Calculations with r2SCAN in VASP gave the volume per atom, density and band gap of 11 crystals that contain sodium. The table shows the results. The formula alone gives the mean atomic mass. No calculation is needed for it.

| crystal | structure | volume per atom (Å³) | density (g/cm³) | band gap (eV) | mean atomic mass (u) |
|---|---|---|---|---|---|
| NaTi2BiO6 | Fm-3m | 11.55 | 6.092 | 2.006 | 42 |
| NaScO2 | R-3m | 11.68 | 3.553 | 4.555 | 25 |
| KNaNb2O6 | P4/mmm | 12.53 | 4.557 | 1.992 | 34 |
| Na2SnPbO4 | P-6m2 | 15.95 | 5.672 | 0.000 | 54 |
| Na4ReSN2 | P4/mmm | 16.66 | 4.215 | 0.000 | 42 |
| NaMgAlS3 | C2/c | 20.97 | 2.250 | 2.855 | 28 |
| NaSeCN | R3m | 21.51 | 2.470 | 3.572 | 32 |
| Na2LiScCl6 | Fm-3m | 24.10 | 2.140 | 4.246 | 31 |
| Na6ZnGe2 | C2/m | 24.62 | 2.612 | 0.000 | 39 |
| Cs2NaVCl6 | Fm-3m | 27.56 | 3.329 | 0.000 | 55 |
| K3NaCuCl6 | R-3m | 28.08 | 2.240 | 0.000 | 38 |

The band gap and the mean atomic mass tend to move in opposite directions. A larger band gap usually goes with a lower mean atomic mass. NaTi2BiO6 and K3NaCuCl6 break the pattern. The band gap is 2.006 eV for NaTi2BiO6 and 0.000 eV for K3NaCuCl6. The mean atomic mass is 42 u for NaTi2BiO6 and 38 u for K3NaCuCl6, so that of NaTi2BiO6 is higher.